**Mean nearest-neighbour distance and density of crystals of space group Cmmm**

In this section we look at 16 crystals of space group Cmmm, whose mean nearest-neighbour distance and density were calculated with PET-MAD-S 1.6 in UPET 0.3.1 and are given in the table below. Unlike the other columns, the mean atomic mass is not calculated but simply read off from the formula.

```
crystal   mean nearest-neighbour distance (Å)  mean atomic mass (u)  density (g/cm³)
Si4CN3                                   2.06                 20.80             3.85
Al7InN8                                  1.99                 25.98             4.87
YAl3N4                                   2.08                 28.23             4.73
CaZnF4                                   2.06                 30.24             3.70
VInO4                                    1.90                 38.29             5.67
AlGa                                     2.81                 48.35             4.87
HfTiS4                                   2.44                 59.10             4.68
V5In                                     2.53                 61.59             7.03
NbAsF                                    2.30                 62.28             6.02
Al3Cu2Ir                                 2.56                 66.71             8.45
Hf2TiC3                                  2.24                 73.48            10.33
CrMo                                     2.59                 73.97             9.04
Cu3Ir                                    2.48                 95.71            12.53
La3Sn7                                   3.23                124.77             7.30
TiTa3                                    2.84                147.68            13.69
TaNb3W4                                  2.75                149.38            14.60
```

We can see a general tendency here: where the mean nearest-neighbour distance is larger, the mean atomic mass is mostly higher as well. The tendency does not hold for AlGa and Hf2TiC3. With a larger mean nearest-neighbour distance (2.81 Å against 2.24 Å), AlGa still has a lower mean atomic mass (48.35 u against 73.48 u).